We report here the surface energy and mean nearest-neighbour distance of 9 films that contain silicon, each calculated with PET-OMAD-S in UPET 0.3.1.

\begin{tabular}{lrrrr}
\hline
crystal & crystal structure & film & surface energy (J/m²) & mean nearest-neighbour distance (Å) \\
\hline
SiGeO4(010) & Cmmm & 6.2 Å & 0.9 & 1.78 \\
Pt2SiGe(100) & Pmn2\_1 & 3.6 Å & 1.2 & 2.42 \\
Si5SnC2(010) & Cm & 8.9 Å & 1.2 & 2.02 \\
PdSi(100) & Pnma & 8.4 Å & 1.7 & 2.40 \\
WMoSi2Ge2(010) & Cmmm & 16.2 Å & 1.9 & 2.59 \\
TiSiC2(10-10) & P6\_3mc & 11.2 Å & 2.0 & 1.91 \\
SiO2(110) & I-42d & 7.1 Å & 2.0 & 1.58 \\
HfSi(001) & Pnma & 10.5 Å & 2.3 & 2.55 \\
PtIrSi2(010) & Pmc2\_1 & 18.2 Å & 2.4 & 2.38 \\
\hline
\end{tabular}

WMoSi2Ge2(010) shows the largest mean nearest-neighbour distance in the set, 2.59 Å, and SiO2(110) the smallest, 1.58 Å. Comparing the surface energy with the mean nearest-neighbour distance across the table reveals no clear trend.